I run EAM calculations in LAMMPS 22 Jul 2025 for 12 films that contain gold, and the table shows the resulting mean nearest-neighbour distance and surface energy.

\begin{tabular}{lrrrr}
\hline
crystal & crystal structure & film & mean nearest-neighbour distance (Å) & surface energy (J/m²) \\
\hline
Cu9Au2Pt(0001) & P-3m1 & 6.4 Å & 2.584 & 1.33 \\
CoAu(110) & P4/mmm & 9.8 Å & 2.630 & 1.41 \\
AgAu2Pt3(010) & Amm2 & 8.3 Å & 2.657 & 1.66 \\
CuAu3(111) & Cu3Au type & 9.2 Å & 2.690 & 1.26 \\
NiAu3(111) & Cu3Au type & 6.9 Å & 2.712 & 1.04 \\
Au2Pd(001) & Cmcm & 4.1 Å & 2.717 & 1.23 \\
AgAu2Pd(11-20) & P-6m2 & 7.2 Å & 2.720 & 1.27 \\
AuPt(110) & P4/mmm & 10.1 Å & 2.728 & 1.46 \\
AgAu(11-20) & WC type & 5.7 Å & 2.734 & 1.11 \\
Au8Pt(001) & I4/mmm & 8.1 Å & 2.753 & 1.10 \\
Au5Pt(100) & C2/m & 21.2 Å & 2.820 & 0.33 \\
Ag8Au(110) & I4/mmm & 6.1 Å & 2.831 & 0.91 \\
\hline
\end{tabular}

The surface energy is highest for AgAu2Pt3(010), at 1.66 J/m², and lowest for Au5Pt(100), at 0.33 J/m². The mean nearest-neighbour distance and the surface energy mostly run against each other. A larger mean nearest-neighbour distance usually comes with a lower surface energy. AuPt(110) and CuAu3(111) go against this: AuPt(110) has the larger mean nearest-neighbour distance (2.728 Å against 2.690 Å), yet its surface energy is higher, 1.46 J/m² against 1.26 J/m².